The table holds calculated formation energy and volume per atom for 12 crystals of space group P3m1. The method was WC, and the program was Quantum ESPRESSO. Whether all of these crystals can be made is not shown by calculations of this kind. Some exist only on paper.

```
crystal     formation energy (eV/atom)  volume per atom (Å³)
AlInBiP                         -0.065                28.418
Hg3TeS2                         -0.132                28.279
Cd3TeS2                         -0.505                27.644
AlInSbP                         -0.192                27.127
AlInAsP                         -0.337                24.114
Zn6TeSe3S2                      -0.631                22.199
Zn3TeS2                         -0.625                22.037
In2AuPd2                        -0.410                18.960
TaWSiC                          -0.192                13.071
TaNbMo2C2                       -0.407                13.025
Ta2V2CN                         -0.761                12.067
ScAlInN3                        -0.998                10.725
```

- Of all the crystals, AlInBiP has the highest formation energy. It is -0.065 eV/atom. At the other end stands ScAlInN3, with -0.998 eV/atom.
- Crystals with a larger volume per atom mostly have a higher formation energy as well.
- The trend has exceptions. One is Cd3TeS2. Its volume per atom is 27.644 Å³, above the 13.071 Å³ of TaWSiC. But its formation energy, -0.505 eV/atom, is lower than the -0.192 eV/atom of TaWSiC.
- The series AlInAsP -0.337 eV/atom, AlInSbP -0.192 eV/atom, AlInBiP -0.065 eV/atom changes one element down a group. The formation energy increases at each step.
- 3 crystals in the table contain phosphorus. Their mean formation energy is -0.198 eV/atom. The other crystals have a mean formation energy of -0.518 eV/atom.